## Crystals of space group P-4m2: effective electron mass and band gap

The following table collects the effective electron mass and band gap for 12 crystals of space group P-4m2. Every entry comes from a calculation with GLLB-SC in GPAW 26.7.0. All crystal structures were first relaxed with r2SCAN, and the calculations were then done on those structures.

| crystal | electron mass (mₑ) | band gap (eV) |
|---|---|---|
| AlGaIn2P4 | 0.16 | 2.3 |
| YGaN2 | 0.24 | 1.6 |
| B2PN | 0.31 | 0.8 |
| CdPbSe2 | 0.33 | 1.6 |
| Sr2CdSe2F2 | 0.34 | 3.6 |
| Ca2CdSe2F2 | 0.34 | 3.6 |
| Ba2CdSe2F2 | 0.36 | 3.5 |
| CsKMgSe2 | 0.37 | 4.0 |
| YGaP2 | 0.40 | 1.0 |
| Ba2HI2F | 0.49 | 6.3 |
| Zr3HfO8 | 1.12 | 7.3 |
| ZrHf3O8 | 1.21 | 7.6 |

Now compare band gap with effective electron mass. On the whole, the crystals with a larger band gap are also the ones whose effective electron mass is larger. Compare Sr2CdSe2F2 and YGaP2. Sr2CdSe2F2 has the larger band gap, 3.6 eV against 1.0 eV. But its effective electron mass, 0.34 mₑ, is smaller than the 0.40 mₑ of YGaP2. Of all the crystals listed, ZrHf3O8 has the largest effective electron mass, 1.21 mₑ, while AlGaIn2P4 has the smallest, 0.16 mₑ.